Using SevenNet 0.13.0 and SevenNet-l3i5, we determined the Debye temperature and mean nearest-neighbour distance of 10 crystals of three elements. The table summarizes these results. The mean atomic mass was not a result of the calculations but followed from the chemical formula.

| crystal | structure | elastic Debye temperature (K) | mean nearest-neighbour distance (Å) | mean atomic mass (u) |
|---|---|---|---|---|
| Na6ZnAl2 | C2/m | 217.83 | 2.952 | 29 |
| Cs4TlF5 | C2/m | 157.85 | 2.941 | 83 |
| Sc6GaTe2 | P-62m | 264.36 | 2.909 | 66 |
| Cs2CdCl4 | I4/mmm | 113.80 | 2.906 | 74 |
| TaNb2In | P2/c | 237.12 | 2.786 | 120 |
| TiTaAl4 | Amm2 | 349.56 | 2.725 | 56 |
| ZrTiSi2 | Pmc2_1 | 512.35 | 2.556 | 49 |
| Zn4SeS3 | P3m1 | 301.57 | 2.375 | 55 |
| Sc3GaO6 | R-3 | 597.28 | 2.049 | 30 |
| Al2CO | R3m | 675.91 | 1.927 | 20 |

The calculations placed Al2CO at the top of the range in Debye temperature, with 675.91 K, and Cs2CdCl4 at the bottom, with 113.80 K. The mean nearest-neighbour distance tended to fall as the Debye temperature rose. The comparison of Na6ZnAl2 with Cs2CdCl4 ran counter to this: a Debye temperature of 217.83 K against 113.80 K came with a mean nearest-neighbour distance of 2.952 Å against 2.906 Å, so the mean nearest-neighbour distance of Na6ZnAl2 was larger.